Calculated surface energy, mean nearest-neighbour distance and work function for films with (010) faces

For 10 films with (010) faces, the surface energy, mean nearest-neighbour distance and work function given here come from LDA calculations run in VASP.

```json
[
  {"crystal": "FeCoNi(010)", "crystal structure": "Imm2", "film": "7.0 Å", "surface energy (J/m²)": 3.054, "mean nearest-neighbour distance (Å)": 2.39, "work function (eV)": 5.1},
  {"crystal": "TiTaW2(010)", "crystal structure": "Cmm2", "film": "4.5 Å", "surface energy (J/m²)": 2.970, "mean nearest-neighbour distance (Å)": 2.60, "work function (eV)": 4.8},
  {"crystal": "W2MoSi5Ge(010)", "crystal structure": "Fmm2", "film": "20.4 Å", "surface energy (J/m²)": 2.665, "mean nearest-neighbour distance (Å)": 2.55, "work function (eV)": 4.6},
  {"crystal": "NiPtSi2(010)", "crystal structure": "Pmc2_1", "film": "5.7 Å", "surface energy (J/m²)": 2.406, "mean nearest-neighbour distance (Å)": 2.28, "work function (eV)": 5.0},
  {"crystal": "TiMoSi2(010)", "crystal structure": "P2_1/m", "film": "5.9 Å", "surface energy (J/m²)": 2.273, "mean nearest-neighbour distance (Å)": 2.42, "work function (eV)": 4.6},
  {"crystal": "CdNiPt2(010)", "crystal structure": "C2/m", "film": "8.3 Å", "surface energy (J/m²)": 2.116, "mean nearest-neighbour distance (Å)": 2.56, "work function (eV)": 5.0},
  {"crystal": "IrSbS(010)", "crystal structure": "Pmn2_1", "film": "9.8 Å", "surface energy (J/m²)": 2.058, "mean nearest-neighbour distance (Å)": 2.39, "work function (eV)": 4.6},
  {"crystal": "TiSiGe(010)", "crystal structure": "C2/c", "film": "8.3 Å", "surface energy (J/m²)": 1.774, "mean nearest-neighbour distance (Å)": 2.52, "work function (eV)": 4.7},
  {"crystal": "TiSi(010)", "crystal structure": "Cmmm", "film": "4.1 Å", "surface energy (J/m²)": 1.348, "mean nearest-neighbour distance (Å)": 2.58, "work function (eV)": 3.9},
  {"crystal": "LiMg2Sn(010)", "crystal structure": "Cm", "film": "8.1 Å", "surface energy (J/m²)": 0.596, "mean nearest-neighbour distance (Å)": 2.87, "work function (eV)": 3.8}
]
```

The work function ranges from 3.8 eV for LiMg2Sn(010) to 5.1 eV for FeCoNi(010). The surface energy tends to follow the work function: a larger work function usually comes with a higher surface energy. The tendency does not hold for CdNiPt2(010) and W2MoSi5Ge(010). With a larger work function (5.0 eV against 4.6 eV), CdNiPt2(010) still has a lower surface energy (2.116 J/m² against 2.665 J/m²). For the 3 crystals that contain nickel, the mean work function comes to 5.0 eV, while the other crystals give 4.4 eV.